For 13 crystals of space group P1, we calculated the transverse speed of sound, mean nearest-neighbour distance and lattice parameter b with Stillinger-Weber, using LAMMPS 22 Jul 2025, and collect the results in the following table.

```
crystal	transverse speed of sound (km/s)	mean nearest-neighbour distance (Å)	b (Å)
Zn3Cd2HgS6	2.38	2.39	6.8883
Zn2CdSe2S	2.55	2.43	6.9951
Zn4Hg5Te6S3	1.72	2.56	7.4299
Zn2HgTe3	1.42	2.74	7.5719
CdHg4Te4Se	1.46	2.72	7.8320
Cd4HgTe4Se	1.79	2.72	7.8419
ZnCd2Hg3Te6	1.57	2.74	7.8430
Zn2CdHgS4	2.32	2.39	7.9539
Zn4Te2SeS	2.50	2.47	8.2790
Zn2Cd3TeSeS3	2.52	2.47	8.2849
Zn3Cd8HgSe10S2	2.34	2.52	8.3771
ZnCd8Hg3Se10S2	2.17	2.56	8.4739
Hg4TeSeS2	1.56	2.58	8.5673
```

Looking down the table, one sees that the mean nearest-neighbour distance mostly runs opposite to the transverse speed of sound: crystals with a higher transverse speed of sound usually have a smaller mean nearest-neighbour distance. The trend does not hold for Zn4Te2SeS and Zn2CdHgS4. Although Zn4Te2SeS has the higher transverse speed of sound of the two (2.50 km/s against 2.32 km/s), its mean nearest-neighbour distance is larger than that of Zn2CdHgS4 (2.47 Å against 2.39 Å). ZnCd2Hg3Te6 and CdHg4Te4Se are likewise an exception, since ZnCd2Hg3Te6 has the higher transverse speed of sound, 1.57 km/s compared with 1.46 km/s, but a mean nearest-neighbour distance that is larger: 2.74 Å compared with 2.72 Å.